## Calculated minimum direct gaps of crystals of space group R3m

This table lists the minimum direct gaps of 11 crystals of space group R3m, which I calculated with PBE+D3 in CP2K. The structures used here had already been relaxed with PBEsol. Unlike the other columns, the mean atomic mass needs no calculation beyond the formula.

| crystal | mean atomic mass (u) | minimum direct gap (eV) |
|---|---|---|
| ZnHgSeS | 94.25 | 0.3 |
| AlGaSbAs | 73.35 | 0.4 |
| Cd2TeSe | 107.85 | 0.3 |
| Na2Li2SeO | 25.81 | 1.6 |
| MgZn4O5 | 36.58 | 1.0 |
| AlInCdO4 | 45.46 | 1.2 |
| ZnCdTe2 | 108.25 | 0.7 |
| Mg2Zn2CdS5 | 45.21 | 1.8 |
| AlGa4N5 | 37.59 | 2.1 |
| Al2AsP | 39.96 | 2.2 |
| GaB3SbAs3 | 56.08 | 0.2 |

I find the largest minimum direct gap for Al2AsP (2.2 eV) and the smallest minimum direct gap for GaB3SbAs3 (0.2 eV). Most crystals with a larger minimum direct gap come out with a lower mean atomic mass. This does not hold for ZnCdTe2 and GaB3SbAs3: ZnCdTe2 has the larger minimum direct gap of the two, 0.7 eV against 0.2 eV, and still the higher mean atomic mass, 108.25 u against 56.08 u.